Here are 19 point defects in crystals that contain oxygen. For each one we give the maximum gap near the Fermi level, distance to the site's neighbours and maximum atomic spin moment, calculated with PBE in VASP.

```
crystal     crystal structure                                                              defect  max. gap near the Fermi level (eV)  mean distance to neighbours (Å)  max. spin moment of an atom (μB)
MgSn2O3                P2_1/m                                          Ga-doped, cell of 24 atoms                                0.23                             2.07                              0.28
BaHfFe2O6                  R3                                          Co-doped, cell of 30 atoms                                0.24                             2.10                              3.73
CaSiSnO5                 C2/c                                          Fe-doped, cell of 32 atoms                                0.90                             1.98                              3.13
Mg3Zn2O5                 R-3m                                          Ag-doped, cell of 40 atoms                                0.95                             2.27                              0.36
CeO2                 fluorite                                           N-doped, cell of 24 atoms                                1.37                             2.38                              0.41
Ba2SrTi3O9               P3m1                                          Bi-doped, cell of 30 atoms                                1.55                             2.16                              0.18
Si3SnO8                  C2/m                                                             4.17% N                                1.71                             1.91                              0.57
CaH2CClO3                C2/m                                          Te-doped, cell of 32 atoms                                1.72                             2.36                              0.43
ZrHf2TiO8                Pmm2                                           N-doped, cell of 24 atoms                                1.90                             1.97                              0.52
LiMgVO4                  Cmcm                                           N-doped, cell of 28 atoms                                2.07                             1.81                              0.50
CaMoO4                 I4_1/a                                                             6.25% N                                2.16                             1.84                              0.47
Ga2O3                    R-3c                                          Zn-doped, cell of 40 atoms                                2.19                             2.10                              0.09
SnSiO4                 C222_1                                          In-doped, cell of 24 atoms                                2.53                             2.06                              0.18
AlGaO3                   C2/m                                                            16.7% Zn                                2.85                             1.94                              0.17
ScAlO3                     Cm                                                            16.7% Ti                                2.90                             1.89                              0.62
GdBrO                  P4/nmm                                          Cl-doped, cell of 24 atoms                                2.97                             3.80                              6.77
Y2O3                    P-3m1                                                             5.56% N                                2.98                             2.60                              0.51
Si2N2O                 Cmc2_1                                           C-doped, cell of 30 atoms                                3.49                             1.82                              0.37
MgO                    I4/mmm  N-doped, −1.2% biaxial strain in the (001) plane, cell of 32 atoms                                3.62                             2.14                              0.46
```

The largest maximum atomic spin moment belongs to Cl-doped GdBrO (6.77 μB). The smallest maximum atomic spin moment belongs to Zn-doped Ga2O3 (0.09 μB). There is no clear link between the maximum atomic spin moment and the maximum gap near the Fermi level here.